The table lists distance to the site's neighbours and change in volume per atom for 19 point defects in crystals that contain hafnium, all calculated with PET-OMat-S in UPET 0.3.1.

| crystal | crystal structure | defect | mean distance to neighbours (Å) | change in volume (%) |
|---|---|---|---|---|
| Hf2SiSnO8 | Pmmm | Bi-doped, cell of 36 atoms | 2.258 | 2.30 |
| Zr2HfN3 | Pmmn | Ti-doped, cell of 24 atoms | 2.252 | -1.17 |
| Hf2Ti3N5 | Immm | 20% Se | 2.721 | 18.22 |
| ZrHf2Al | Pmm2 | 25% Ti | 3.102 | 0.26 |
| HfB2 | P6/mmm | 25% Pb | 2.642 | 7.46 |
| HfN | rock salt | 25% Li | 2.231 | -4.72 |
| HfNbCN | R3m | Bi-doped, cell of 28 atoms | 2.433 | 3.55 |
| HfSi | Pnma | 12.5% Nb | 2.728 | -1.29 |
| Hf4Ti4Si5 | Cmmm | As-doped, cell of 26 atoms | 2.704 | 0.24 |
| HfWO5 | Pm | 10% N | 2.094 | -1.10 |
| HfTiS4 | Cmmm | V-doped, cell of 24 atoms | 2.404 | -2.99 |
| HfTiN2 | C2 | 11.1% Bi | 2.365 | 2.42 |
| HfPtSi | Pnma | 12.5% Au | 2.561 | 0.75 |
| ThHfSi2O8 | I-4m2 | N-doped, cell of 36 atoms | 1.693 | 0.34 |
| Sr2HfRuO6 | C2/m | 8.33% N | 1.983 | 0.44 |
| HfTi3O8 | P2/m | Nb-doped, cell of 24 atoms | 2.028 | 2.08 |
| ZrHf4C5 | R-3m | 6.67% B | 2.388 | 0.67 |
| ZrHfSi2O8 | P-4m2 | 12.5% N | 1.894 | 0.97 |
| HfSn3O8 | P2/m | 6.25% N | 2.130 | 0.81 |

The distance to the site's neighbours is largest for ZrHf2Al with 25% Ti (3.102 Å) and smallest for N-doped ThHfSi2O8 (1.693 Å). Across the table, the change in volume per atom and the distance to the site's neighbours vary without a clear connection. A mean distance to the site's neighbours of 2.011 Å belongs to the 7 crystals that contain oxygen. For the remaining crystals it is 2.544 Å.